Table of work function and density of states near the Fermi level for films with (010) faces

Calculations with PBEsol in GPAW with local orbitals provided the work function and density of states near the Fermi level of the 7 films with (010) faces in the table. The calculations used crystal structures that had been relaxed with r2SCAN.

```
crystal          crystal structure    film  work function (eV)  DOS within 0.2 eV of the Fermi level (states/eV per atom)
MoAsP(010)                  Cmc2_1   5.7 Å                4.86                                                       0.74
TiPtGe2(010)                Pmc2_1   6.4 Å                4.89                                                       0.65
MoSiGe(010)                   Fdd2  11.0 Å                4.46                                                       0.63
TiGe2(010)                    Fddd   8.5 Å                4.50                                                       0.53
WMoSi3Ge(010)                 Amm2   9.1 Å                4.40                                                       0.50
W2MoSi4Ge2(010)               C2/m   9.1 Å                4.49                                                       0.49
TaNb3O8(010)                  Cmmm  10.4 Å                4.06                                                       0.43
```

MoAsP(010) has the highest density of states near the Fermi level of all entries, 0.74 states/eV per atom, while TaNb3O8(010) has the lowest density of states near the Fermi level, 0.43 states/eV per atom. With some exceptions, the crystals with a larger work function are also those with a higher density of states near the Fermi level. An exception is TiPtGe2(010): its work function is larger than that of MoAsP(010) (4.89 eV against 4.86 eV), yet its density of states near the Fermi level is lower (0.65 states/eV per atom against 0.74 states/eV per atom). For MoSiGe(010) and W2MoSi4Ge2(010), the work function differs only slightly (4.46 eV against 4.49 eV), whereas the density of states near the Fermi level differs considerably (0.63 states/eV per atom against 0.49 states/eV per atom).